Calculations with PET-OMat-S+D3(BJ), performed in UPET, provide the mean nearest-neighbour distance and density of the 11 crystals that contain chlorine gathered in the following table. The mean atomic mass listed in the table follows from the formula alone and was not computed.

| crystal | structure | mean nearest-neighbour distance (Å) | mean atomic mass (u) | density (g/cm³) |
|---|---|---|---|---|
| PdH12C12N2Cl4 | P-1 | 1.301 | 14 | 2.04 |
| KClO4 | F-43m | 1.744 | 23 | 2.18 |
| ZrNCl | R-3m | 2.334 | 47 | 4.54 |
| Cs2TiCl6 | Fm-3m | 2.644 | 58 | 3.23 |
| Cs2NaYCl6 | Fm-3m | 2.868 | 59 | 3.18 |
| InAgCl4 | R-3m | 2.480 | 61 | 4.29 |
| CsCaBrCl2 | P4/mmm | 2.952 | 65 | 3.24 |
| Sn2AsPCl2 | Pm | 2.443 | 69 | 3.93 |
| SrBiClO2 | Cmcm | 2.477 | 73 | 6.04 |
| HfNCl | Pmmn | 2.277 | 76 | 6.61 |
| Cd3Br4Cl2 | P-1 | 2.722 | 81 | 4.79 |

The density ranges from 2.04 g/cm³ for PdH12C12N2Cl4 to 6.61 g/cm³ for HfNCl. A higher mean atomic mass generally goes along with a higher density in this set.

An example of an exception is provided by CsCaBrCl2 and ZrNCl. The mean atomic mass is higher for CsCaBrCl2 (65 u) than for ZrNCl (47 u), but the density is lower for CsCaBrCl2, at 3.24 g/cm³ against 4.54 g/cm³. Although the atoms of CsCaBrCl2 are heavier, it is the less dense of the two because they take up more room, with a volume per atom of 33.225 Å³ against 17.145 Å³ for ZrNCl. Since density is the mean atomic mass divided by the volume per atom, this larger volume accounts for the result.

The calculations leave open whether all of these crystals can be made. Several exist, so far, only on paper.